Exercise: substitution energy and distance to the site's neighbours for point defects in crystals that contain aluminium

This exercise uses 11 point defects in crystals that contain aluminium. Their substitution energy and distance to the site's neighbours come from calculations with PET-MAD-S 1.6 in UPET.

```
crystal,crystal structure,defect,substitution energy (eV),mean distance to neighbours (Å)
AlGaInSb3,P3m1,"Pb-doped, +1% biaxial strain in the (0001) plane, cell of 24 atoms",0.789,2.9257
TiAl2,Cmmm,"Hf-doped, cell of 36 atoms",0.170,2.8638
AlAg,P2/m,"Zn-doped, cell of 32 atoms",-0.022,2.8506
ScAl,CsCl type,"Ti-doped, cell of 32 atoms",0.598,2.8353
Nb3Al8,C2/m,"Ge-doped, cell of 33 atoms",0.151,2.8271
AlPt3,Cu3Au type,"Ge-doped, cell of 32 atoms",1.940,2.7706
AlCo2Si2,P-3m1,"Sb-doped, cell of 45 atoms",1.839,2.6631
InAlSb2,P3m1,"Si-doped, −1.2% biaxial strain in the (0001) plane, cell of 36 atoms",1.202,2.6546
Ti2Al2Cu2PtIr,P-4m2,"Si-doped, cell of 32 atoms",0.536,2.6018
MgAl3B8,P6/mmm,"In-doped, cell of 48 atoms",2.875,2.5532
Al5GaPN5,P3m1,"Hg-doped, cell of 36 atoms",5.535,2.2660
```

Of all the crystals, Pb-doped AlGaInSb3 has the largest distance to the site's neighbours. It is 2.9257 Å. At the other end stands Hg-doped Al5GaPN5, with 2.2660 Å. There is a trend. A larger distance to the site's neighbours tends to go with a lower substitution energy. Not every pair follows the trend. Take Pb-doped AlGaInSb3 and Ge-doped Nb3Al8, with a distance to the site's neighbours of 2.9257 Å and 2.8271 Å. The substitution energy values are 0.789 eV and 0.151 eV. So the substitution energy of Pb-doped AlGaInSb3 is higher, against the trend.

We treat neutral defects only. Atoms are exchanged with the pure elements, and the energies are given on that basis.